### Crystals of four elements: density and volume per atom

We ran PET-OMat-S calculations in UPET 0.3.1 for 10 crystals of four elements. The table shows the resulting density and volume per atom. The column with mean atomic mass needs no calculation. The formula fixes it.

| crystal | density (g/cm³) | mean atomic mass (u) | volume per atom (Å³) |
|---|---|---|---|
| Fe3CoNiPt (P4mm) | 10.8 | 80.0 | 12.30 |
| NbVAg2O6 (R3) | 6.2 | 45.6 | 12.16 |
| LaFePO (P4/nmm) | 6.2 | 60.4 | 16.26 |
| NbMoSi2Ge2 (Pm) | 6.8 | 65.0 | 15.82 |
| Zn3Si2GeN6 (P31m) | 5.1 | 34.1 | 11.16 |
| Ba3HfTi2O9 (Amm2) | 6.5 | 55.3 | 14.08 |
| GaIn4SbAs4 (Imm2) | 5.3 | 95.0 | 29.68 |
| LiCoPO4 (R-3) | 3.3 | 23.0 | 11.55 |
| Sc2AlInN4 (Pmmm) | 5.3 | 36.0 | 11.20 |
| Li4YNbN4 (P2/m) | 4.2 | 26.6 | 10.46 |

Crystals with a higher mean atomic mass mostly have a larger volume per atom as well. Fe3CoNiPt and LaFePO break the trend. With 80.0 u, the mean atomic mass of Fe3CoNiPt is higher than the 60.4 u of LaFePO. The volume per atom of Fe3CoNiPt is smaller, though: 12.30 Å³ against 16.26 Å³. A further case is Zn3Si2GeN6 against LiCoPO4. With 34.1 u, Zn3Si2GeN6's mean atomic mass is higher than the 23.0 u of LiCoPO4. Even so, Zn3Si2GeN6's volume per atom of 11.16 Å³ is smaller than the 11.55 Å³ of LiCoPO4.